Calculated electron affinity, minimum direct gap and ionisation energy for films with (11-20) faces that contain tin

We look at 12 films with (11-20) faces that contain tin in this table. The electron affinity, minimum direct gap and ionisation energy were calculated with LDA, using SIESTA. Before these calculations, the structures had been relaxed with PBEsol.

| crystal | crystal structure | film | electron affinity (eV) | minimum direct gap (eV) | ionisation energy (eV) |
|---|---|---|---|---|---|
| Si2Ge3Sn(11-20) | P3m1 | 4.1 Å, H-capped | 3.12 | 2.1 | 5.07 |
| Ge3Sn(11-20) | R3m | 4.2 Å, H-capped | 3.31 | 2.0 | 4.97 |
| Si2GeSn(11-20) | R3m | 4.1 Å, H-capped | 3.09 | 2.0 | 5.07 |
| Si3Sn(11-20) | P3m1 | 8.0 Å, H-capped | 3.32 | 1.9 | 4.84 |
| GeSn(11-20) | R-3m | 4.3 Å, H-capped | 3.54 | 1.8 | 5.04 |
| SnPbSeS(11-20) | R3m | 4.2 Å | 3.51 | 1.4 | 4.78 |
| Sn5Se4S(11-20) | R-3m | 4.2 Å | 3.79 | 1.2 | 4.95 |
| Si3Ge2Sn(11-20) | P3m1 | 8.0 Å, H-capped | 3.52 | 1.1 | 4.64 |
| Si3SnC4(11-20) | P3m1 | 6.4 Å | 4.69 | 0.9 | 5.39 |
| GeSnSeS(11-20) | R3m | 6.0 Å | 4.18 | 0.7 | 4.65 |
| GeSnTeSe(11-20) | R3m | 6.3 Å | 4.31 | 0.6 | 4.74 |
| Hf2CoAuSn2(11-20) | R3m | 4.4 Å | 4.04 | 0.2 | 4.21 |

The electron affinity spans a range from 3.09 eV for Si2GeSn(11-20) to 4.69 eV for Si3SnC4(11-20). The minimum direct gap and the electron affinity mostly move in opposite directions here. Where the minimum direct gap is larger, the electron affinity is usually smaller. Si3SnC4(11-20) and Hf2CoAuSn2(11-20) break the pattern. Si3SnC4(11-20) has the larger minimum direct gap, at 0.9 eV against 0.2 eV. Its electron affinity, 4.69 eV, is larger than the 4.04 eV of Hf2CoAuSn2(11-20).